# Maximum atomic spin moment, substitution energy and gap between filled and empty levels of point defects in crystals that contain tellurium

So what's in the table: 6 point defects in crystals that contain tellurium, with maximum atomic spin moment, substitution energy and gap between filled and empty levels for each, worked out using r2SCAN in VASP.

```
crystal,crystal structure,defect,max. spin moment of an atom (μB),substitution energy (eV),gap between filled and empty levels (eV)
ZnCu2SiTe4,I-42m,"Fe-doped, cell of 32 atoms",3.46,0.347,0.00
CuPb2TeO6,I4/m,"F-doped, cell of 50 atoms",0.64,-1.703,0.00
Ga2Ag2Te3S,C2,"Sb-doped, cell of 32 atoms",0.23,1.114,0.22
MgTe,wurtzite,"In-doped, cell of 36 atoms",0.23,2.106,0.04
InTe,–,"Sb-doped, sheet, cell of 36 atoms",0.21,1.512,0.33
LiGaTe2,I-42d,"Ge-doped, cell of 40 atoms",0.13,1.602,0.36
```

Crystals with a larger maximum atomic spin moment mostly have a smaller gap between filled and empty levels.

A note on the defects: they are neutral, and the energies assume atoms are exchanged with the pure elements.